Ionisation energy, electron affinity and band gap across films that contain tin

Calculations with revPBE in GPAW gave the ionisation energy, electron affinity and band gap listed here. The table holds 9 films that contain tin. Geometry: relaxed with PBE before the calculations shown here.

| crystal | crystal structure | film | ionisation energy (eV) | electron affinity (eV) | band gap (eV) |
|---|---|---|---|---|---|
| SiGeSn2(110) | C2/m | 6.1 Å, H-capped | 4.96 | 3.3 | 1.7 |
| Si3GeSn2C4(11-20) | P3m1 | 3.4 Å | 4.48 | 3.6 | 0.9 |
| SnPb4Te4Se(100) | Imm2 | 9.1 Å | 4.26 | 3.5 | 0.8 |
| Cs2SnI4Br2(101) | I4/mmm | 20.5 Å | 5.61 | 5.0 | 0.6 |
| Mg2Sn(111) | antifluorite | 7.9 Å | 3.44 | 3.1 | 0.3 |
| Si2GeSn3(010) | Imm2 | 8.6 Å, H-capped | 4.09 | 3.8 | 0.3 |
| GeSnO4(001) | P2_1/c | 10.3 Å | 6.88 | 5.9 | 1.0 |
| Zr2SnO6(010) | – | 8 Å, Sn at the surface | 5.71 | 4.0 | 1.7 |
| SnS(010) | Pnma | 8.1 Å | 5.00 | 3.9 | 1.1 |

Compare band gap and ionisation energy. In most cases, the crystal with the larger band gap also has the higher ionisation energy. SiGeSn2(110) and GeSnO4(001) are one exception. The band gap of SiGeSn2(110) is larger (1.7 eV against 1.0 eV). But its ionisation energy is lower (4.96 eV against 6.88 eV).